Using VASP with rev-vdW-DF2, we obtained the density of states near the Fermi level and mean nearest-neighbour distance of 10 crystals of space group Amm2, listed in the table below.

```
crystal       DOS within 0.2 eV of the Fermi level (states/eV per atom)  mean nearest-neighbour distance (Å)
Sr2Zr2Te3Se3                                                       0.21                                2.878
Ca2Zr2Te3Se3                                                       0.21                                2.810
HgPbS2                                                             0.34                                2.705
Cd2SeS                                                             0.06                                2.689
ZnPbSeS                                                            0.28                                2.635
WMoSe6                                                             0.48                                2.402
MgCuO2                                                             0.41                                2.017
ZnNiN2Cl2                                                          0.42                                1.994
NiCuO4                                                             0.53                                1.898
ReWO6                                                              0.33                                1.819
```

No crystal in the table exceeds the density of states near the Fermi level of NiCuO4, and none falls below that of Cd2SeS. The mean nearest-neighbour distance and the density of states near the Fermi level tend to move in opposite directions. Where the mean nearest-neighbour distance is larger, the density of states near the Fermi level is mostly lower. WMoSe6 and ReWO6 go against this tendency. WMoSe6 has the larger mean nearest-neighbour distance (2.402 Å against 1.819 Å), yet its density of states near the Fermi level, 0.48 states/eV per atom, is higher than that of ReWO6, 0.33 states/eV per atom.